Effective electron mass and in-plane Young's modulus of sheets that contain tellurium

This entry collects the effective electron mass and in-plane Young's modulus of 15 sheets that contain tellurium. All values come from r2SCAN calculations run in VASP.

\begin{tabular}{lrr}
\hline
crystal & electron mass (mₑ) & in-plane Young's modulus (N/m) \\
\hline
GeBi2Te4 & 0.1 & 84 \\
SnSb2Te4 & 0.1 & 79 \\
PbSb2Te4 & 0.1 & 78 \\
Al4TeSeS2 & 0.4 & 77 \\
PbBi2Te4 & 0.1 & 73 \\
Al2TeS & 0.5 & 73 \\
PtTe2 & 0.4 & 69 \\
GaTe & 0.3 & 65 \\
BaSb2Te4 & 0.1 & 64 \\
BaBi2Te4 & 0.1 & 62 \\
BiSbTe2Se & 0.1 & 61 \\
BiSbTe3 & 0.1 & 58 \\
Bi2Te3 & 0.1 & 55 \\
YTeI & 0.7 & 31 \\
BiTeI & 0.2 & 28 \\
\hline
\end{tabular}

No consistent pattern links the effective electron mass to the in-plane Young's modulus among these crystals. The highest in-plane Young's modulus in the set belongs to GeBi2Te4 (84 N/m), and the lowest belongs to BiTeI (28 N/m). The crystals PbSb2Te4 and Al4TeSeS2 have nearly the same in-plane Young's modulus, 78 N/m and 77 N/m, but their effective electron mass differs clearly, at 0.1 mₑ and 0.4 mₑ.